Calculations with r2SCAN in the unnamed code supply the change in volume per atom and maximum gap near the Fermi level of 7 point defects in crystals that contain gallium, which the following table sets side by side.

\begin{tabular}{lrrrr}
\hline
crystal & crystal structure & defect & change in volume (\%) & max. gap near the Fermi level (eV) \\
\hline
Sc2AlGaN4 & I-4 & In-doped, cell of 32 atoms & 2.5 & 3.17 \\
Ga7InP8 & I-4m2 & Se-doped, cell of 32 atoms & 1.5 & 1.31 \\
Ba2NbGaO6 & P4/mmm & F-doped, cell of 40 atoms & 0.4 & 1.26 \\
Ga2AsP & Cm & Ge-doped, +2\% biaxial strain in the (010) plane, cell of 32 atoms & 0.3 & 0.95 \\
AlGaInSb3 & Cm & Se-doped, cell of 36 atoms & 0.1 & 0.49 \\
GaIn2AsP2 & Cm & Cd-doped, cell of 36 atoms & -0.2 & 0.82 \\
GaAs & zinc blende & Ta-doped, cell of 32 atoms & 1.1 & 0.54 \\
\hline
\end{tabular}

Between Cd-doped GaIn2AsP2, at -0.2 %, and In-doped Sc2AlGaN4, at 2.5 %, lie the changes in volume per atom of all the other crystals. Crystals with a larger maximum gap near the Fermi level mostly have a larger change in volume per atom as well. The trend does not hold for Ge-doped Ga2AsP and Ta-doped GaAs. The maximum gap near the Fermi level of Ge-doped Ga2AsP (0.95 eV) exceeds that of Ta-doped GaAs (0.54 eV), while the change in volume per atom of Ge-doped Ga2AsP (0.3 %) is smaller than the 1.1 % of Ta-doped GaAs.